The table lists mean nearest-neighbour distance, density and band gap for 10 crystals of space group P-43m, calculated with OFR2 in VASP.

| crystal | mean nearest-neighbour distance (Å) | density (g/cm³) | band gap (eV) |
|---|---|---|---|
| Cd4Te3Se | 2.72 | 5.798 | 0.80 |
| ScB3N4 | 1.70 | 3.513 | 2.98 |
| Cu3AsS4 | 2.26 | 4.527 | 0.00 |
| Si4GeC3 | 2.00 | 3.608 | 0.00 |
| Si4Ge3C | 2.15 | 3.963 | 0.00 |
| Hf4PdPt3Ge4 | 2.63 | 12.454 | 0.97 |
| InAu4Pd7 | 2.64 | 12.011 | 0.00 |
| In7Au4Pd | 2.79 | 10.483 | 0.00 |
| Zr4PdPt3Ge4 | 2.65 | 9.706 | 1.04 |
| Ti4PdPt3Ge4 | 2.56 | 9.405 | 1.01 |

Down the group, the band gap shows no steady trend: Ti4PdPt3Ge4 1.01 eV, Zr4PdPt3Ge4 1.04 eV, Hf4PdPt3Ge4 0.97 eV. Across these crystals, the band gap says little about the mean nearest-neighbour distance.